## Computed density of states near the Fermi level, maximum shift of a host atom and defect formation energy of point defects in crystals that contain silicon

The following data cover 13 point defects in crystals that contain silicon. For each, the table gives the density of states near the Fermi level, maximum shift of a host atom and defect formation energy, calculated with PBEsol in Quantum ESPRESSO.

```
crystal    crystal structure                                                      defect  DOS within 0.4 eV of the Fermi level (states/eV per atom)  max. shift of a host atom (Å)  defect formation energy (eV)
CoNiSi4               P4/mmm                                Si vacancy, cell of 23 atoms                                                      0.310                          0.049                          2.45
PdPtSi                 I-4m2                         Si-on-Pd antisite, cell of 24 atoms                                                      0.424                          0.050                          1.88
Mo3Si                  Pm-3n                         Si-on-Mo antisite, cell of 32 atoms                                                      0.500                          0.067                          2.55
CoSi2               fluorite                           Co interstitial, cell of 25 atoms                                                      0.345                          0.093                          1.24
NbSi2                 P6_222                                Si vacancy, cell of 26 atoms                                                      0.351                          0.093                          1.95
NbW2Si5Ge                 Cm  Ge-on-W antisite (next to 2 Ge and 8 Si), cell of 27 atoms                                                      0.260                          0.142                          4.20
ZrSi2                   Cmcm        Si vacancy (next to 2 Si and 6 Zr), cell of 29 atoms                                                      0.260                          0.242                          1.44
TiNiSi2               P4/mmm                                Ni vacancy, cell of 31 atoms                                                      0.474                          0.284                          1.09
HfSi2                   Cmcm                            O interstitial, cell of 31 atoms                                                      0.252                          0.312                         -1.27
TiSi2                   Fddd                            B interstitial, cell of 37 atoms                                                      0.310                          0.333                          0.71
Ti4Si7Ge                  C2                            O interstitial, cell of 25 atoms                                                      0.358                          0.347                         -0.99
Si                  I4_1/amd                            H interstitial, cell of 33 atoms                                                      0.374                          0.424                          0.72
BaPtSi3                 I4mm                            C interstitial, cell of 26 atoms                                                      0.331                          0.449                          1.66
```

The largest maximum shift of a host atom in the table belongs to the C interstitial in BaPtSi3 (0.449 Å). The smallest maximum shift of a host atom belongs to the Si vacancy in CoNiSi4 (0.049 Å). As a rule, crystals with a higher defect formation energy have a smaller maximum shift of a host atom, though the tendency is not strict. One exception is the Ge-on-W antisite in NbW2Si5Ge. Its defect formation energy is higher than that of the Si-on-Pd antisite in PdPtSi (4.20 eV against 1.88 eV), yet its maximum shift of a host atom is larger (0.142 Å against 0.050 Å). Of the crystals listed, 3 contain titanium. Their mean maximum shift of a host atom is 0.321 Å, while that of the others is 0.192 Å.